**The surface energy and mean nearest-neighbour distance of films with (100) faces**

What follows is a table of 13 films with (100) faces together with their surface energy and mean nearest-neighbour distance. The values are not measured but calculated, using PBE as implemented in VASP.

```
crystal	crystal structure	film	surface energy (J/m²)	mean nearest-neighbour distance (Å)
Ag(100)	C2/m	10.3 Å	0.9	2.872
PdSn(100)	Pnma	9.3 Å	1.1	2.705
NbW2(100)	I4/mmm	8.0 Å	3.6	2.669
TiSi(100)	Cmmm	9.1 Å	1.6	2.631
Cd5Te2S3(100)	I-4m2	6.6 Å	0.3	2.614
Ga5Sb2As3(100)	C2	18.8 Å	0.7	2.546
Al2SeS(100)	Pmn2_1	9.4 Å	0.6	2.309
CaHfTeO2(100)	I4mm	3.8 Å	0.5	2.216
AlGa2P2N(100)	Imm2	5.5 Å	0.9	2.133
TiTaN(100)	Cmmm	7.0 Å	2.3	2.092
WMo3N2(100)	Imm2	6.3 Å	2.0	2.081
LiCuO(100)	I4/mmm	8.5 Å	2.2	1.868
SiO2(100)	P4_2/mnm	8.5 Å	1.0	1.744
```

The mean nearest-neighbour distance and the surface energy of these crystals do not appear to be related in any clear way. A similar mean nearest-neighbour distance does not imply a similar surface energy, as PdSn(100) and NbW2(100) show: their mean nearest-neighbour distances of 2.705 Å and 2.669 Å nearly coincide, while their surface energies are 1.1 J/m² and 3.6 J/m². Among these crystals the surface energy is highest for NbW2(100), at 3.6 J/m², and lowest for Cd5Te2S3(100), at 0.3 J/m².